This table brings together the lattice parameter a and transverse speed of sound of 7 crystals of space group P-43m. The numbers come from calculations with r2SCAN+D3(BJ) in VASP 6.6.1.

| crystal | a (Å) | transverse speed of sound (km/s) |
|---|---|---|
| Al4PN3 | 4.6343 | 5.64 |
| Ga3AlN4 | 4.4585 | 4.59 |
| Al4As3P | 5.5999 | 3.70 |
| AlIn3N4 | 4.8222 | 3.27 |
| Al4SbAs3 | 5.7786 | 3.26 |
| Al4Sb3P | 5.9731 | 3.04 |
| Al4Sb3As | 6.0276 | 2.91 |

There is a general tendency for a higher transverse speed of sound to come with a smaller lattice parameter a, with some exceptions. An exception to this trend shows up with Al4PN3 and Ga3AlN4. Although Al4PN3 has the higher transverse speed of sound of the two (5.64 km/s against 4.59 km/s), its lattice parameter a is larger, at 4.6343 Å against 4.4585 Å. The 3 crystals that contain nitrogen have a mean lattice parameter a of 4.6383 Å, compared with 5.8448 Å for the rest. The largest lattice parameter a belongs to Al4Sb3As and the smallest lattice parameter a to Ga3AlN4, with 6.0276 Å and 4.4585 Å respectively.